## Results for point defects in crystals that contain boron: distance to the site's neighbours and change in volume per atom

The following table summarises distance to the site's neighbours and change in volume per atom for 16 point defects in crystals that contain boron. The values were computed in UPET at the PET-OMat-S level.

```
crystal,crystal structure,defect,mean distance to neighbours (Å),change in volume (%)
YRu3B2,P6/mmm,"Ti-doped, cell of 36 atoms",3.18,-0.50
MnB2,P6/mmm,"Cr-doped, cell of 24 atoms",2.27,0.24
AlB2P3,Cmc2_1,"Hg-doped, cell of 72 atoms",2.48,0.51
FeCoB,Fmmm,"Zn-doped, cell of 36 atoms",2.52,0.68
BN,wurtzite,4.17% C,1.57,0.77
Al4BAs5,R3m,"Mg-doped, cell of 30 atoms",2.55,0.89
B5Sb2AsP2,R3m,"Bi-doped, cell of 30 atoms",2.29,0.98
B5PN4,R3m,8.33% C,1.59,1.22
Al2B3Sb5,Imm2,20% Te,2.38,1.73
GaBP2,R3m,"In-doped, cell of 28 atoms",2.44,1.97
AlBAs2,P-4m2,12.5% Si,2.44,2.62
BAs,zinc blende,"In-doped, cell of 54 atoms",2.42,3.46
HfB2,P6/mmm,12.5% Pb,2.65,3.91
Mg2WB6,P6/mmm,"Pb-doped, cell of 36 atoms",2.69,4.35
CuBSe2,I-42d,25% Bi,2.40,8.71
CrBO3,R-3c,8.33% Cl,1.84,10.05
```

Within this set, the distance to the site's neighbours cannot be inferred from the change in volume per atom, as no clear relation between them is seen. The largest change in volume per atom in the table is found for CrBO3 with 8.33% Cl (10.05 %), the smallest for Ti-doped YRu3B2 (-0.50 %).